This section records the volume per atom, degree of spin polarisation near the Fermi level and net spin moment per atom calculated for 17 crystals that contain palladium. All values came from PBEsol calculations carried out in VASP.

```
crystal	structure	volume per atom (Å³)	degree of spin polarisation (%)	net moment per atom (μB)
MnCuPd2	Heusler	13.61	9	1.119
Mn2CoNi4Pd	Pmmm	11.30	17	1.175
MnCoCu5Pd	Pmm2	11.88	32	0.639
Ni3PdPt4	P4mm	13.33	36	0.397
Co3PdPt2	P3m1	12.97	60	1.046
FeCoPd	Pmm2	12.30	62	1.626
Fe5Co2NiPd2	Amm2	11.92	63	1.853
Fe3Co4Pd	Pm	11.39	63	1.871
CoNiPdPt	Pm	12.76	63	0.822
CoPd3	C2/c	13.70	69	0.767
Fe3NiPdPt	P4mm	12.72	71	1.658
Co3Pd2	C2/m	12.23	72	1.191
Co2NiPd	Cmmm	11.61	75	1.131
EuPdSb	P6_3/mmc	23.97	76	2.170
CoNi2Pd	Pmm2	11.61	78	0.859
Ni2Pd	C2/c	11.90	79	0.563
Ho2ZnPd	P4/mmm	21.19	82	1.792
```

The values did not reveal any clear connection between the net spin moment per atom and the degree of spin polarisation near the Fermi level. Splitting the table gave a mean net spin moment per atom of 1.752 μB for the 4 crystals that contain iron and of 1.052 μB for the others.